A comparison of mean nearest-neighbour distance, density of states near the Fermi level and work function in films with (100) faces that contain oxygen

The 10 films with (100) faces that contain oxygen considered here were each calculated with PBE, using VASP 6.6.1, and their mean nearest-neighbour distance, density of states near the Fermi level and work function are collected in the table.

| crystal | crystal structure | film | mean nearest-neighbour distance (Å) | DOS within 0.2 eV of the Fermi level (states/eV per atom) | work function (eV) |
|---|---|---|---|---|---|
| Nb3W3S2O10(100) | – | 11 Å, S at the surface | 2.05 | 0.5 | 4.905 |
| PtIrO4(100) | P-42_1m | 9.1 Å | 1.97 | 0.6 | 6.658 |
| IrO2(100) | rutile | 9.1 Å | 1.97 | 0.8 | 6.357 |
| RhIrO4(100) | Cmmm | 12.8 Å | 1.97 | 0.7 | 6.366 |
| TaVO4(100) | Cmmm | 13.2 Å | 1.93 | 0.4 | 4.400 |
| TiNbO4(100) | Cmmm | 6.7 Å | 1.91 | 0.5 | 4.676 |
| NbVO4(100) | P-42_1m | 9.4 Å | 1.91 | 0.4 | 5.333 |
| MgCu2O3(100) | Pmmn | 4.1 Å | 1.88 | 0.4 | 5.013 |
| Si2SeO3(100) | – | 8 Å, Se at the surface | 1.88 | 0.1 | 3.646 |
| VWO4(100) | Cmmm | 6.6 Å | 1.87 | 0.3 | 4.625 |

In the majority of cases, the crystals of larger work function are also those of higher density of states near the Fermi level. An exception is NbVO4(100). Its work function (5.333 eV) is larger than that of TiNbO4(100) (4.676 eV), yet its density of states near the Fermi level, 0.4 states/eV per atom, is lower than the 0.5 states/eV per atom of TiNbO4(100). PtIrO4(100) and IrO2(100) likewise do not follow the tendency. PtIrO4(100) shows the larger work function, 6.658 eV compared with 6.357 eV for IrO2(100), but its density of states near the Fermi level, 0.6 states/eV per atom, is lower than the 0.8 states/eV per atom of IrO2(100). Crystals that contain iridium, 3 in number, show a mean work function of 6.460 eV, while the others show 4.657 eV.